**Minimum optical phonon frequency, elastic constant C44, elastic constant C33 and elastic constant C11 of crystals that contain tin**

This covers 12 crystals that contain tin. For each one the table gives minimum optical phonon frequency, elastic constant C44, elastic constant C33 and elastic constant C11, calculated with MACE-MPA-0 in MACE 0.3.16.

```
crystal     structure  min. optical phonon at Γ (cm⁻¹)  C44 (GPa)  C33 (GPa)  C11 (GPa)
GeSn2Pb2          R3m                            13.15       7.18      46.87         45
SrSi2Sn2        P-3m1                            67.76      24.57      56.43         57
MgSnPbTe3        P3m1                            41.62      29.58      65.19         64
Ba2ZrSnSe6     P4/mmm                           -68.48       4.64      68.65         82
ZnSnSe2          R-3m                            13.06      25.13      91.40         72
InAu2Sn2Sb      P-4m2                            33.87       2.41      91.75         78
CuPdSn2         P-3m1                           103.70      35.71     142.87        101
InAuPd2Sn        P3m1                            49.32      18.64     158.91        118
Fe2SnPb         P-6m2                            48.65      43.95     187.35        158
Hf2CoAuSn2        R3m                            74.51      58.26     198.79        196
V7GeSnC7         P3m1                            21.45       0.91     207.37        216
Mn2CdFe4Sn       R-3m                            73.05      35.77     238.28        209
```

Of all these crystals, CuPdSn2 has the highest minimum optical phonon frequency and Ba2ZrSnSe6 the lowest. The values are 103.70 cm⁻¹ and -68.48 cm⁻¹. Elastic constant C44 and minimum optical phonon frequency tend to go together. Where the elastic constant C44 is higher, the minimum optical phonon frequency is usually higher too. The trend breaks for ZnSnSe2 and InAu2Sn2Sb. Their elastic constants C44 are 25.13 GPa and 2.41 GPa, their minimum optical phonon frequencies 13.06 cm⁻¹ and 33.87 cm⁻¹. So ZnSnSe2 has the higher elastic constant C44 but a lower minimum optical phonon frequency. About the phonon table: negative frequencies there are really imaginary frequencies. They show that this form of the structure is not stable.